# Band gap and effective hole mass for a set of crystals that contain yttrium

The table lists the band gap and effective hole mass of 6 crystals that contain yttrium, calculated with PW91 in VASP. The calculations used structures relaxed at the PBE level. The mean atomic mass is not a calculated quantity. It follows directly from the chemical formula.

| crystal | structure | band gap (eV) | hole mass (mₑ) | mean atomic mass (u) |
|---|---|---|---|---|
| LaY2ScO6 | R3 | 4.3 | 2.01 | 45.77 |
| YTaO4 | P2_1 | 3.1 | 1.87 | 55.64 |
| YNbO4 | P2_1 | 2.9 | 2.04 | 40.97 |
| LuYGa2O6 | P4/mmm | 2.9 | 0.80 | 49.93 |
| Y2TaNbO8 | P1 | 2.8 | 1.91 | 48.30 |
| CsYSO | Pmm2 | 1.5 | 0.93 | 67.47 |

The data show a general trend of mean atomic mass falling with increasing effective hole mass. For YTaO4 and LuYGa2O6 the trend does not hold: YTaO4 has the larger effective hole mass (1.87 mₑ, 0.80 mₑ for LuYGa2O6), and its mean atomic mass of 55.64 u is higher than the 49.93 u of LuYGa2O6.

Measured band gaps are usually larger than those obtained with PW91.